Table of elastic constant C44 and electron mean free path at 300 K for crystals of space group Fm-3m

This page lists the elastic constant C44 and electron mean free path at 300 K of 8 crystals of space group Fm-3m. I calculated all values with PBEsol in the unnamed plane-wave code.

| crystal | C44 (GPa) | electron mean free path at 300 K (nm) |
|---|---|---|
| Ba2HfTaO6 | 75.3 | 14 |
| VMo3 | 91.4 | 16 |
| Ni6Cu2C | 93.5 | 30 |
| Y6Al2O | 47.2 | 5 |
| Sc6Al2O | 65.7 | 4 |
| Sc6In2O | 58.2 | 4 |
| Sc6Ga2O | 56.6 | 3 |
| TiIr7 | 286.2 | 10 |

Of all entries, Ni6Cu2C has the longest electron mean free path at 300 K, at 30 nm, and Sc6Ga2O has the shortest, at 3 nm. Where the electron mean free path at 300 K is longer, the elastic constant C44 is usually higher too. VMo3 does not fit the trend. Compared with TiIr7, its electron mean free path at 300 K is longer (16 nm against 10 nm), while its elastic constant C44 is lower (91.4 GPa against 286.2 GPa). The electron mean free path at 300 K along Sc6Al2O 4 nm, Sc6Ga2O 3 nm, Sc6In2O 4 nm, where one element moves down its group, goes up at some steps and down at others.